The table below lists lattice parameter b and formation energy for 9 crystals of space group Pm that contain nitrogen, calculated with PET-MAD-S 1.6+D3(BJ) in UPET 0.3.1. Mean atomic mass is taken from the formula and is not an output of the calculations.

| crystal | b (Å) | formation energy (eV/atom) | mean atomic mass (u) |
|---|---|---|---|
| Y3Sc2InN6 | 3.3367 | -1.778 | 46.3 |
| SiGe4SnN8 | 3.0936 | -0.292 | 39.2 |
| Y4AlGa3N8 | 3.4684 | -1.214 | 44.0 |
| YScAl4N6 | 3.0195 | -1.531 | 27.2 |
| YAlGa2N4 | 3.2873 | -1.083 | 38.9 |
| HfSi4GeN8 | 2.9976 | -1.151 | 34.0 |
| GeSn5N8 | 3.3698 | 0.118 | 55.6 |
| Hf2Si3GeN8 | 3.0736 | -1.147 | 44.7 |
| AlGa3In4N8 | 3.3298 | -0.495 | 50.5 |

Values of lattice parameter b range from 2.9976 Å for HfSi4GeN8 to 3.4684 Å for Y4AlGa3N8. Lattice parameter b and mean atomic mass tend to rise together: where lattice parameter b is larger, mean atomic mass is usually higher. An exception: Y4AlGa3N8 has a lattice parameter b of 3.4684 Å against 3.3298 Å for AlGa3In4N8, so the larger value, but a mean atomic mass of 44.0 u against 50.5 u, which is lower. The 3 entries that contain silicon have an average lattice parameter b of 3.0549 Å, compared with 3.3019 Å for all other entries.